## Results for crystals of three elements: degree of spin polarisation near the Fermi level and maximum atomic spin moment

The following table holds calculated degree of spin polarisation near the Fermi level and maximum atomic spin moment for 8 crystals of three elements. The calculations used PBEsol and were run in VASP. Mean atomic masses are given by the formula of each crystal and are not calculated results.

| crystal | structure | degree of spin polarisation (%) | max. spin moment of an atom (μB) | mean atomic mass (u) |
|---|---|---|---|---|
| AlFe6Ge2 | P-62m | 42 | 2.1 | 56.37 |
| AlCo2Ru | Heusler | 23 | 1.5 | 61.48 |
| Nd2CuO4 | I4/mmm | 95 | 2.7 | 59.43 |
| FePdB | Ima2 | 43 | 2.3 | 57.69 |
| Ga2NiO4 | I4/mmm | 3 | 0.3 | 37.45 |
| VCrBi2 | P-3m1 | 57 | 3.0 | 130.22 |
| CaScFe4 | F-43m | 21 | 1.6 | 51.40 |
| HfCrC2 | P4/mmm | 51 | 1.7 | 63.63 |

The maximum atomic spin moment and the degree of spin polarisation near the Fermi level mostly rise together: crystals with a larger maximum atomic spin moment usually show a higher degree of spin polarisation near the Fermi level. Compare AlFe6Ge2 and HfCrC2: the first has the larger maximum atomic spin moment, 2.1 μB against 1.7 μB, but its degree of spin polarisation near the Fermi level is lower, 42 % against 51 %. Of the crystals in the table, Nd2CuO4 has the highest degree of spin polarisation near the Fermi level, 95 %, and Ga2NiO4 the lowest degree of spin polarisation near the Fermi level, 3 %.